Mean nearest-neighbour distance and density of states near the Fermi level of selected films with (110) faces

The table below lists mean nearest-neighbour distance and density of states near the Fermi level for 12 films with (110) faces, calculated with PBE in Quantum ESPRESSO.

| crystal | crystal structure | film | mean nearest-neighbour distance (Å) | DOS within 0.2 eV of the Fermi level (states/eV per atom) |
|---|---|---|---|---|
| GaCo(110) | CsCl type | 8.2 Å | 2.4567 | 0.81 |
| HfTi3N4(110) | P4/mmm | 4.3 Å | 2.0761 | 0.57 |
| MoB4(110) | Immm | 10.2 Å | 1.8325 | 0.25 |
| ZrMnInAu(110) | P4mm | 4.9 Å | 2.7345 | 0.79 |
| Nb(110) | bcc | 9.4 Å | 2.7702 | 1.35 |
| Hf5CN4(110) | I4/m | 15.3 Å | 2.2056 | 0.33 |
| Ti2CrN3(110) | I4/mmm | 4.2 Å | 2.0381 | 0.39 |
| NbAl3Pt2(110) | Pmc2_1 | 11.2 Å | 2.5382 | 0.55 |
| Ti2Ag(110) | I4/mmm | 10.4 Å | 2.7809 | 1.51 |
| Zr2GaInC2N2(110) | – | 9 Å, Ga at the surface | 2.1645 | 0.26 |
| LiScBC2(110) | – | 9 Å, Li at the surface | 1.7229 | 0.37 |
| TiCu(110) | P4/nmm | 4.4 Å | 2.5059 | 1.14 |

Density of states near the Fermi level tends to follow mean nearest-neighbour distance: the entries with a larger mean nearest-neighbour distance mostly show a higher density of states near the Fermi level. ZrMnInAu(110) and TiCu(110) do not fit the tendency. The mean nearest-neighbour distance of ZrMnInAu(110) is larger (2.7345 Å against 2.5059 Å), while its density of states near the Fermi level is lower (0.79 states/eV per atom against 1.14 states/eV per atom). NbAl3Pt2(110) and TiCu(110) have nearly the same mean nearest-neighbour distance (2.5382 Å and 2.5059 Å) but clearly different density of states near the Fermi level (0.55 states/eV per atom and 1.14 states/eV per atom). Mean nearest-neighbour distance ranges from 1.7229 Å for LiScBC2(110) to 2.7809 Å for Ti2Ag(110).